**Calculated band gaps for crystals of three elements**

Calculated here with G0W0@LDA in ABINIT 10.8.3: band gaps of 13 crystals of three elements, one row per crystal. The geometries used here come from an earlier relaxation with r2SCAN. Mean atomic mass comes from the chemical formula, not from the calculations.

| crystal | mean atomic mass (u) | band gap (eV) |
|---|---|---|
| Cs2PtC2 (P-3m1) | 97.0 | 1.9 |
| InAlSb2 (P3m1) | 96.3 | 0.8 |
| CsNaSe (half-Heusler) | 78.3 | 2.6 |
| SnSeS (Cc) | 76.6 | 2.4 |
| PbTiO3 (cubic perovskite) | 60.6 | 2.8 |
| HfSnO4 (P4/mmm) | 60.2 | 2.1 |
| Ca2MgSe3 (P-3m1) | 56.9 | 3.5 |
| YTaO4 (Cmmm) | 55.6 | 4.4 |
| SrSnO3 (cubic perovskite) | 50.9 | 3.2 |
| HfTiO4 (P-4m2) | 48.4 | 4.0 |
| SrMgS2 (P4/mmm) | 44.0 | 2.9 |
| Ca2MgS3 (P-3m1) | 33.4 | 4.3 |
| AlBN2 (P3m1) | 16.5 | 5.8 |

On the whole, mean atomic mass and band gap move in opposite directions. Where the mean atomic mass is higher, the band gap is mostly smaller. An exception is YTaO4 against SrMgS2. Its mean atomic mass is higher (55.6 u against 44.0 u), yet its band gap is larger (4.4 eV against 2.9 eV).